Table of band gap and minimum optical phonon frequency for crystals that contain tin

The band gap and minimum optical phonon frequency given here for 9 crystals that contain tin are calculated values (r2SCAN+rVV10, the unnamed code).

| crystal | structure | band gap (eV) | min. optical phonon at Γ (cm⁻¹) |
|---|---|---|---|
| HfSnS4 | P2/m | 0.31 | 48 |
| PtSnTe4 | P-3m1 | 0.00 | 29 |
| NbSn3S8 | P-3m1 | 0.00 | −74 |
| TiSnS4 | P-3m1 | 0.67 | 29 |
| ZnSn3O4 | I4mm | 1.47 | 91 |
| MoSnS4 | P2/m | 0.00 | −76 |
| Y2CoSn8 | P4/mmm | 0.00 | 36 |
| Pt2SnS6 | P-3m1 | 0.78 | 24 |
| HfAl2SnO6 | P4/mmm | 1.84 | −221 |

The band gap and the minimum optical phonon frequency show no systematic relation here. Negative frequencies in the table denote imaginary modes. Their presence indicates that the structure is not stable in this form.